**Computed band gap and effective electron mass of crystals that contain zinc**

The values of band gap and effective electron mass shown here for 8 crystals that contain zinc come from PBE calculations carried out in FLEUR. Unlike the other columns, the mean atomic mass comes straight from the formula rather than from the calculations.

```
crystal     structure  band gap (eV)  mean atomic mass (u)  electron mass (mₑ)
ZnSnTeSe         P3m1           0.43                    98                0.33
HfZnP2            R3m           0.53                    76                0.85
RbScZnN2        P-4m2           0.77                    45                0.28
ZnRh2O4        spinel           0.86                    48                0.51
Mg2Zn2TeS3       Amm2           1.03                    50                0.19
ZnCdSn2O6          R3           1.10                    51                0.16
ZrZnO3            R3c           3.62                    41                0.48
MgZnF4           Cmmm           4.87                    28                0.51
```

In this set, ZnSnTeSe has the smallest band gap, at 0.43 eV, and MgZnF4 the largest band gap, at 4.87 eV. Crystals with a higher mean atomic mass mostly show a smaller band gap, with some exceptions. One exception is ZnCdSn2O6 against RbScZnN2: ZnCdSn2O6 has the higher mean atomic mass (51 u against 45 u), yet its band gap is larger, at 1.10 eV compared with 0.77 eV.